We calculated the density of states near the Fermi level and Fermi velocity of 6 crystals that contain tin with LDA (VWN)+SOC, using FLEUR MaX-R8.1. The results are collected in the table. All structures come from a preceding relaxation carried out with PBEsol. The mean atomic mass in the table is not a result of the calculations. It follows directly from the formula.

<table>
<tr><th>crystal</th><th>structure</th><th>DOS within 0.2 eV of the Fermi level (states/eV per atom)</th><th>mean Fermi velocity (×10⁵ m/s)</th><th>mean atomic mass (u)</th></tr>
<tr><td>AuSn</td><td>NiAs type</td><td>0.318</td><td>10.985</td><td>158</td></tr>
<tr><td>PtSn</td><td>NiAs type</td><td>0.382</td><td>9.191</td><td>157</td></tr>
<tr><td>IrSn</td><td>NiAs type</td><td>0.450</td><td>6.488</td><td>155</td></tr>
<tr><td>CdSnTe2</td><td>P4/mmm</td><td>0.258</td><td>6.292</td><td>122</td></tr>
<tr><td>CdSnSe2</td><td>P4/mmm</td><td>0.203</td><td>7.193</td><td>97</td></tr>
<tr><td>TiNi2Sn</td><td>Heusler</td><td>0.653</td><td>3.112</td><td>71</td></tr>
</table>

Of the crystals in the table, AuSn has the highest Fermi velocity (10.985 ×10⁵ m/s) and TiNi2Sn the lowest (3.112 ×10⁵ m/s). On the whole, a higher mean atomic mass goes together with a higher Fermi velocity in this table. One exception is IrSn. Its mean atomic mass is higher than that of CdSnSe2 (155 u against 97 u), and still its Fermi velocity, at 6.488 ×10⁵ m/s, is lower than that of CdSnSe2, at 7.193 ×10⁵ m/s. AuSn and IrSn have nearly the same mean atomic mass (158 u and 155 u) but clearly different Fermi velocity (10.985 ×10⁵ m/s and 6.488 ×10⁵ m/s).